Gathered in the table are 6 crystals that contain carbon, together with their effective hole mass, density and mean nearest-neighbour distance as calculated with VASP 6.6.1 using PBEsol. The mean atomic mass requires no calculation, since it is fixed by the formula of each crystal.

| crystal | structure | mean atomic mass (u) | hole mass (mₑ) | density (g/cm³) | mean nearest-neighbour distance (Å) |
|---|---|---|---|---|---|
| Si2SnCO8 | Immm | 26.24 | 1.7 | 4.913 | 1.691 |
| NiCO3 | R-3c | 23.74 | 1.9 | 4.508 | 1.444 |
| HfC5N8 | I-4 | 25.04 | 3.0 | 4.663 | 1.394 |
| YCO | C2/m | 38.97 | 2.3 | 4.676 | 1.902 |
| GeSiC2 | P6_3mc | 31.18 | 0.5 | 4.666 | 1.905 |
| Si2C3 | I-4m2 | 18.44 | 0.6 | 3.256 | 1.814 |

On the whole, the mean nearest-neighbour distance and the effective hole mass move in opposite directions: where the mean nearest-neighbour distance is larger, the effective hole mass is usually smaller. One departure from the trend concerns YCO and Si2SnCO8. Although the mean nearest-neighbour distance of YCO is larger, at 1.902 Å compared with 1.691 Å, its effective hole mass is larger, 2.3 mₑ against 1.7 mₑ. A similar mean nearest-neighbour distance does not guarantee a similar effective hole mass: YCO and GeSiC2, with 1.902 Å and 1.905 Å, have effective hole masses of 2.3 mₑ and 0.5 mₑ. The largest mean nearest-neighbour distance in the set belongs to GeSiC2 (1.905 Å), and the smallest to HfC5N8 (1.394 Å).